In the following table, 8 crystals that contain oxygen are compared by their degree of spin polarisation near the Fermi level, density of states near the Fermi level and net spin moment per atom, as calculated with PBEsol in GPAW 26.7.0. The geometries come from an earlier relaxation with r2SCAN. The mean atomic mass is not a calculated result but follows directly from the chemical formula.

| crystal | structure | degree of spin polarisation (%) | DOS within 0.2 eV of the Fermi level (states/eV per atom) | net moment per atom (μB) | mean atomic mass (u) |
|---|---|---|---|---|---|
| VPbO3 | P4mm | 100 | 0.3 | 0.2 | 61.2 |
| CoWPb2O6 | Fm-3m | 100 | 0.4 | 0.3 | 75.3 |
| Ba2CoWO6 | Fm-3m | 100 | 0.5 | 0.3 | 61.3 |
| NbFePb2O6 | P4/mmm | 41 | 0.3 | 0.4 | 65.9 |
| Ba2NbFeO6 | P4/mmm | 43 | 0.3 | 0.4 | 51.9 |
| TaFePb2O6 | Pmm2 | 52 | 0.2 | 0.5 | 74.7 |
| InFeO3 | R3c | 48 | 0.6 | 0.9 | 43.7 |
| Fe2O3 | R-3c | 26 | 1.3 | 1.4 | 31.9 |

As a rule, though with some exceptions, the net spin moment per atom is smaller for crystals whose degree of spin polarisation near the Fermi level is higher. Compared with NbFePb2O6, InFeO3 has a higher degree of spin polarisation near the Fermi level (48 % versus 41 %) but a larger net spin moment per atom (0.9 μB versus 0.4 μB), contrary to the general pattern.